## Calculation of bulk modulus, transverse speed of sound and formation energy for crystals of space group Cm

Calculations were carried out with UPET at the PET-MAD-S 1.6 level for 15 crystals of space group Cm. The bulk modulus, transverse speed of sound and formation energy obtained are listed below.

| crystal | bulk modulus (GPa) | transverse speed of sound (km/s) | formation energy (eV/atom) |
|---|---|---|---|
| Ag2SbPS6 | 16.0 | 1.407 | -0.17 |
| AlGa2Cd3Sb3Te3 | 42.0 | 1.945 | -0.38 |
| Zn3HgTe3Se | 46.8 | 1.841 | -0.52 |
| GeSn2Sb | 53.9 | 1.709 | 0.18 |
| Zn2AlAgSeS3 | 66.4 | 2.377 | -0.92 |
| AlGaIn3P5 | 69.4 | 2.956 | -0.46 |
| Al4As3P | 70.4 | 3.510 | -0.64 |
| AlGa2SbN2 | 107.6 | 3.203 | -0.42 |
| Y3ScGaInN6 | 162.8 | 2.918 | -1.35 |
| TaNb5AsP5 | 166.4 | 3.587 | -1.04 |
| Al2GaIn2N5 | 176.3 | 4.071 | -0.79 |
| ScAl4GaN6 | 187.3 | 5.141 | -1.49 |
| ZrHf5CN5 | 222.5 | 3.394 | -1.83 |
| Nb3VN5 | 223.9 | 4.410 | -1.21 |
| Zr3Ti3C2N4 | 232.9 | 5.145 | -1.67 |

Crystals with a higher formation energy tend to have a lower bulk modulus. A departure from this tendency is seen for AlGa2SbN2 and Zn2AlAgSeS3. Although the formation energy of AlGa2SbN2 (-0.42 eV/atom) is higher than that of Zn2AlAgSeS3 (-0.92 eV/atom), its bulk modulus is higher, at 107.6 GPa against 66.4 GPa.